### Calculated maximum zone-centre phonon frequency without LO shift, density, shear modulus and elastic constant C13 of crystals that contain nickel

The table lists the maximum zone-centre phonon frequency without LO shift, density, shear modulus and elastic constant C13 of 12 crystals that contain nickel, calculated with SevenNet-0 in SevenNet.

\begin{tabular}{lrrrrr}
\hline
crystal & structure & max. phonon at Γ, no LO shift (cm⁻¹) & density (g/cm³) & shear modulus (GPa) & C13 (GPa) \\
\hline
NiCuPt2 & P-6m2 & 233.6 & 15.33 & 55 & 177.35 \\
Co4NiGe & P-6m2 & 281.3 & 9.00 & 54 & 88.34 \\
Fe3Co2Ni7 & P-4m2 & 272.6 & 8.71 & 50 & 140.97 \\
ZrCoNiSi2 & I-4m2 & 471.1 & 6.41 & 49 & 149.15 \\
Ni2Ru3 & P4/mmm & 248.9 & 10.94 & 42 & 215.82 \\
Al4Ni2RhRu & R-3m & 281.3 & 6.93 & 38 & 139.34 \\
NiRu2 & P-3m1 & 256.9 & 11.11 & 35 & 179.37 \\
NiAg2Pt & P3m1 & 232.8 & 12.52 & 35 & 90.29 \\
Ni2BiSb & P-6m2 & 203.4 & 10.02 & 28 & 78.60 \\
CoNiMoSi6 & P3m1 & 455.8 & 5.08 & 26 & 154.25 \\
Al3NiRhIr & P3m1 & 267.4 & 9.05 & 24 & 154.85 \\
ZnInNiAs & P3m1 & 257.1 & 7.27 & 13 & 64.05 \\
\hline
\end{tabular}

The highest density belongs to NiCuPt2, at 15.33 g/cm³, and the lowest density to CoNiMoSi6, at 5.08 g/cm³. Where the maximum zone-centre phonon frequency without LO shift is higher, the density tends to be lower. Compare NiCuPt2 and Ni2BiSb: NiCuPt2 has the higher maximum zone-centre phonon frequency without LO shift (233.6 cm⁻¹, 203.4 cm⁻¹), but the higher density (15.33 g/cm³, 10.02 g/cm³).